Lattice parameter a and degree of spin polarisation near the Fermi level of crystals of the Cu3Au type from calculation

The table lists 9 crystals of the Cu3Au type with their lattice parameter a and degree of spin polarisation near the Fermi level, calculated with LDA in GPAW 26.7.0.

```
crystal   a (Å)  degree of spin polarisation (%)
VAu3     4.0295                             39.6
FePt3    3.8228                             38.7
MnPd3    3.8085                             18.3
CrRh3    3.7133                             39.9
MnZn3    3.6523                             13.7
Ni3Au    3.6131                             74.9
AlFe3    3.5448                              3.9
GaNi3    3.4951                             26.7
Fe3Si    3.4631                             51.9
```

The degree of spin polarisation near the Fermi level ranges from 3.9 % for AlFe3 to 74.9 % for Ni3Au. In this table, the degree of spin polarisation near the Fermi level and the lattice parameter a show no clear relation.